Results for crystals that contain titanium: minimum direct gap and c/a ratio

For 7 crystals that contain titanium, the minimum direct gap and c/a ratio come from calculations with PBEsol in the unnamed code. The table collects them.

| crystal | minimum direct gap (eV) | c/a |
|---|---|---|
| TiZnO3 (R-3) | 3.11 | 2.73 |
| TiZnO3 (R3c) | 2.92 | 2.71 |
| TiO2 (anatase) | 2.44 | 2.54 |
| SrTiO3 (I4/mcm) | 1.98 | 1.42 |
| BaTiO3 (R3m) | 2.62 | 1.23 |
| PbTiO3 (P4mm) | 2.36 | 1.10 |
| TiO2 (rutile) | 1.87 | 0.64 |

The c/a ratio and the minimum direct gap tend to rise together. A larger c/a ratio usually comes with a larger minimum direct gap. An exception to the trend: TiO2 (anatase) has a larger c/a ratio than BaTiO3 (2.54 against 1.23), but a smaller minimum direct gap (2.44 eV against 2.62 eV). The largest c/a ratio belongs to TiZnO3 (R-3), at 2.73. The smallest belongs to TiO2 (rutile), at 0.64.